## Calculated mean nearest-neighbour distances for crystals of space group Fmm2

Using GPAW with PBEsol, mean nearest-neighbour distances were calculated for 9 crystals of space group Fmm2. The table gives the results. No calculation lies behind the mean atomic mass. It is fixed by the composition in the formula.

| crystal | mean nearest-neighbour distance (Å) | mean atomic mass (u) |
|---|---|---|
| Cu3BiTe4 | 2.5821 | 114 |
| Sr4BiSb | 3.3633 | 114 |
| Cs2OsBr3Cl3 | 2.6731 | 89 |
| Rb2OsBr3Cl3 | 2.6516 | 79 |
| Cs2Cu2Br3Cl3 | 2.5340 | 74 |
| SrCuGe3 | 2.6157 | 74 |
| K2OsBr3Cl3 | 2.6322 | 68 |
| Na2OsBr3Cl3 | 2.5086 | 65 |
| Rb2Ti2Cu2PN3 | 2.1958 | 47 |

The mean nearest-neighbour distance ranges from 2.1958 Å for Rb2Ti2Cu2PN3 to 3.3633 Å for Sr4BiSb. Broadly, where the mean atomic mass is higher, the mean nearest-neighbour distance is larger too. Not every pair fits. Cu3BiTe4 has 114 u for the mean atomic mass and Rb2OsBr3Cl3 has 79 u, but the mean nearest-neighbour distance of Cu3BiTe4 (2.5821 Å) is smaller than that of Rb2OsBr3Cl3 (2.6516 Å).